This table covers 10 films with (11-20) faces. Their work function and density of states near the Fermi level were calculated with PBEsol using VASP.

```
crystal           crystal structure                     film  work function (eV)  DOS within 0.2 eV of the Fermi level (states/eV per atom)
MgAl7(11-20)                   R-3m                    4.3 Å                 4.1                                                        0.5
TiP(11-20)                 P6_3/mmc                    3.5 Å                 5.0                                                        0.6
FeCo(11-20)                 WC type                    4.8 Å                 4.2                                                        1.1
Zr2Ti2C3N(11-20)               R-3m                    4.7 Å                 3.7                                                        0.4
VN(11-20)                  wurtzite                    8.9 Å                 4.0                                                        0.8
LiSn2As2(11-20)                   –   8 Å, Sn at the surface                 4.1                                                        0.3
Lu2Y5B14(11-20)                   –  12 Å, Lu at the surface                 3.4                                                        0.4
NbN(11-20)                        –   9 Å, Nb at the surface                 4.1                                                        0.6
TaB2(11-20)                       –   9 Å, Ta at the surface                 4.8                                                        0.3
CrNiAs2(11-20)                    –   7 Å, Cr at the surface                 4.6                                                        0.8
```

Sorting the table by work function does not bring the densities of states near the Fermi level into any clear order.